The data set contains 7 copper vacancies in crystals that contain oxygen. For each, the maximum shift of a host atom, maximum atomic spin moment, outward shift of the neighbours and maximum gap near the Fermi level were calculated with r2SCAN, using the unnamed plane-wave code.

| crystal | crystal structure | defect | max. shift of a host atom (Å) | max. spin moment of an atom (μB) | mean outward shift of neighbours (Å) | max. gap near the Fermi level (eV) |
|---|---|---|---|---|---|---|
| Na2Cu2TeO6 | C2/m | Cu vacancy, cell of 32 atoms | 0.35 | 0.67 | 0.233 | 0.94 |
| AlIn2Cu3O6 | C2/m | Cu vacancy (4-fold site), cell of 35 atoms | 0.09 | 0.18 | 0.065 | 1.02 |
| GaCuO2 | P6_3/mmc | Cu vacancy, cell of 31 atoms | 0.05 | 0.16 | 0.049 | 1.40 |
| GaInCu2O4 | C2/m | Cu vacancy, cell of 31 atoms | 0.09 | 0.16 | 0.033 | 0.90 |
| ScGaCu2O4 | P-3m1 | Cu vacancy, cell of 31 atoms | 0.09 | 0.14 | 0.080 | 1.57 |
| InCuO2 | P6_3/mmc | Cu vacancy, cell of 31 atoms | 0.11 | 0.13 | 0.075 | 0.79 |
| LaCuO2 | R-3m | Cu vacancy, −1.5% biaxial strain in the (0001) plane, cell of 27 atoms | 0.14 | 0.10 | 0.137 | 3.11 |

Values of the outward shift of the neighbours lie between 0.033 Å, for the Cu vacancy in GaInCu2O4, and 0.233 Å, for the Cu vacancy in Na2Cu2TeO6. The maximum shift of a host atom and the outward shift of the neighbours broadly increase together: where the maximum shift of a host atom is larger, the outward shift of the neighbours is usually larger. One case that departs from this is the Cu vacancy in GaInCu2O4, whose maximum shift of a host atom of 0.09 Å exceeds the 0.05 Å of the Cu vacancy in GaCuO2, while its outward shift of the neighbours of 0.033 Å is smaller than the 0.049 Å of the Cu vacancy in GaCuO2. Of the crystals listed, 3 contain gallium. Their mean outward shift of the neighbours is 0.054 Å, against 0.128 Å for the remainder.